All 9 films that contain oxygen in the table were calculated in VASP with PBEsol, and the mean nearest-neighbour distance and minimum direct gap given are the resulting values.

| crystal | crystal structure | film | mean nearest-neighbour distance (Å) | minimum direct gap (eV) |
|---|---|---|---|---|
| Cs2O(11-20) | R-3m | 18.6 Å | 2.73 | 0.9 |
| ZnCdO2(11-20) | P3m1 | 5.1 Å | 1.96 | 1.1 |
| In2O3(0001) | R-3c | 12.1 Å | 2.09 | 1.3 |
| SrO(001) | rock salt | 12.8 Å | 2.51 | 2.6 |
| Y2O3(0001) | – | 10 Å, Y at the surface | 2.16 | 2.6 |
| ZrHfO4(010) | Pc | 15.1 Å | 2.06 | 3.6 |
| LiNbO3(0001) | R-3 | 14.2 Å | 1.92 | 4.0 |
| HfO2(001) | I4_1/amd | 5.2 Å | 2.04 | 4.1 |
| Na2SO4(001) | Fddd | 6.2 Å | 1.73 | 4.8 |

- Crystals with a larger mean nearest-neighbour distance mostly show a smaller minimum direct gap, with some exceptions.
- One exception is SrO(001) against ZnCdO2(11-20): SrO(001) has the larger mean nearest-neighbour distance (2.51 Å against 1.96 Å), yet its minimum direct gap is larger, at 2.6 eV compared with 1.1 eV.
- In2O3(0001) and ZrHfO4(010) have almost the same mean nearest-neighbour distance (2.09 Å and 2.06 Å), but their minimum direct gap differs clearly: 1.3 eV against 3.6 eV.
- The minimum direct gap is largest for Na2SO4(001) and smallest for Cs2O(11-20), at 4.8 eV and 0.9 eV respectively.